**Overview of minimum optical phonon frequency, mean nearest-neighbour distance, maximum zone-centre phonon frequency without LO shift and Poisson's ratio in crystals of space group Pmn2_1**

MACE calculations at the MACE-MPA-0 level provide the minimum optical phonon frequency, mean nearest-neighbour distance, maximum zone-centre phonon frequency without LO shift and Poisson's ratio listed here for 9 crystals of space group Pmn2_1.

| crystal | min. optical phonon at Γ (cm⁻¹) | mean nearest-neighbour distance (Å) | max. phonon at Γ, no LO shift (cm⁻¹) | Poisson's ratio |
|---|---|---|---|---|
| CoAuSi2 | 46 | 2.354 | 355.50 | 0.370 |
| NbAlO4 | 59 | 1.881 | 988.07 | 0.347 |
| Al2SbAs | 63 | 2.521 | 318.66 | 0.302 |
| Ti2Pt2SiGe | 72 | 2.516 | 362.67 | 0.316 |
| NiPdGe2 | 78 | 2.442 | 239.97 | 0.335 |
| VCoAs2 | 104 | 2.395 | 280.62 | 0.271 |
| VMnP2 | 115 | 2.339 | 303.93 | 0.184 |
| Mo2AsP | 121 | 2.489 | 344.51 | 0.270 |
| CoNiSiGe | 122 | 2.301 | 353.76 | 0.296 |

In most cases, the crystals whose Poisson's ratio is higher have a lower minimum optical phonon frequency. Compared with Al2SbAs, NiPdGe2 has the higher Poisson's ratio (0.335 against 0.302), yet its minimum optical phonon frequency, at 78 cm⁻¹ against 63 cm⁻¹, is higher. Poisson's ratio ranges from 0.184 for VMnP2 to 0.370 for CoAuSi2.